Below are the minimum direct gap, electron affinity and ionisation energy of 8 films with (010) faces. All values were calculated with HSE06 in VASP 6.6.1. All structures had first been relaxed with PBEsol.

```
crystal         crystal structure    film  minimum direct gap (eV)  electron affinity (eV)  ionisation energy (eV)
ZrInAgTe3(010)             P2_1/m   8.2 Å                    1.242                     4.1                    5.25
Cu2SnS3(010)                   Cc   5.7 Å                    1.287                     4.8                    5.58
ScAlN2(010)                  C2/m   4.5 Å                    1.325                     3.0                    4.23
YSc2AlN4(010)                  Cm   7.9 Å                    1.563                     2.4                    3.76
Al2In2PN3(010)                 Cm   8.8 Å                    1.905                     4.0                    5.95
ZrTiO4(010)                  P2/c  11.0 Å                    4.381                     2.4                    6.80
HfTiO4(010)              P2_12_12  10.1 Å                    4.418                     3.4                    7.80
Li2AgCl3(010)                Immm  10.5 Å                    4.639                     2.2                    6.84
```

A higher ionisation energy tended to go with a larger minimum direct gap. This did not hold for ZrInAgTe3(010) and YSc2AlN4(010). ZrInAgTe3(010) had a higher ionisation energy (5.25 eV, against 3.76 eV for YSc2AlN4(010)), and yet its minimum direct gap was smaller: 1.242 eV against 1.563 eV. The mean minimum direct gap was 1.598 eV for the 3 crystals that contain aluminium, against 3.193 eV for the rest. For minimum direct gap, the extremes were Li2AgCl3(010) at 4.639 eV and ZrInAgTe3(010) at 1.242 eV.